Calculated shear modulus, Debye temperature and mean nearest-neighbour distance of 13 crystals of space group P31m (PBEsol, VASP 6.6.1).

| crystal | shear modulus (GPa) | elastic Debye temperature (K) | mean nearest-neighbour distance (Å) |
|---|---|---|---|
| Si5PbC6 | 155.25 | 805 | 1.912 |
| AlGa2B3N6 | 140.89 | 896 | 1.648 |
| Al5GaP2N4 | 74.07 | 658 | 1.972 |
| ScAl2In3N6 | 64.48 | 483 | 1.984 |
| Sc3Al2InN6 | 56.56 | 525 | 1.978 |
| Al6SbAs3P2 | 37.75 | 387 | 2.428 |
| Zn6TeS5 | 31.36 | 318 | 2.344 |
| Zn6Se5S | 28.71 | 280 | 2.391 |
| Mg3ZnCd2Se3S3 | 17.57 | 244 | 2.444 |
| Cd6TeS5 | 16.43 | 203 | 2.546 |
| Hg6TeS5 | 14.81 | 156 | 2.571 |
| Li2Al3AgTe6 | 14.60 | 190 | 2.744 |
| CdHg5Se6 | 13.92 | 148 | 2.652 |

On the whole, the Debye temperature is higher where the shear modulus is higher. Si5PbC6 is an exception: its shear modulus is higher than that of AlGa2B3N6 (155.25 GPa against 140.89 GPa), yet its Debye temperature is lower (805 K against 896 K). The mean shear modulus is 21.78 GPa among the 5 crystals that contain sulfur and 69.69 GPa among the others. Calculations of this kind cannot tell whether each crystal can be made, and some of them exist only on paper.